Sheets that contain selenium, with calculated energy above the bulk and minimum direct gap

The table lists 6 sheets that contain selenium with their energy above the bulk and minimum direct gap. All values were calculated with optB86b-vdW in VASP 6.6.1.

```
crystal              form  energy above the bulk (J/m²)  minimum direct gap (eV)
GeSb2Te2Se2  single layer                          0.43                     0.37
InBiTeSe2    single layer                          0.36                     0.42
WSe2             2 layers                          0.41                     1.58
SnSe             2 layers                          0.57                     0.95
Sc2Te2Se     single layer                          0.39                     0.94
SiSeS            2 layers                          0.37                     1.20
```

The largest value of the energy above the bulk is 0.57 J/m², for SnSe. The smallest is 0.36 J/m², for InBiTeSe2. No clear link between the minimum direct gap and the energy above the bulk appears in these data. The minimum direct gap is almost equal for SnSe (0.95 eV) and Sc2Te2Se (0.94 eV). The energy above the bulk is 0.57 J/m² for SnSe and 0.39 J/m² for Sc2Te2Se.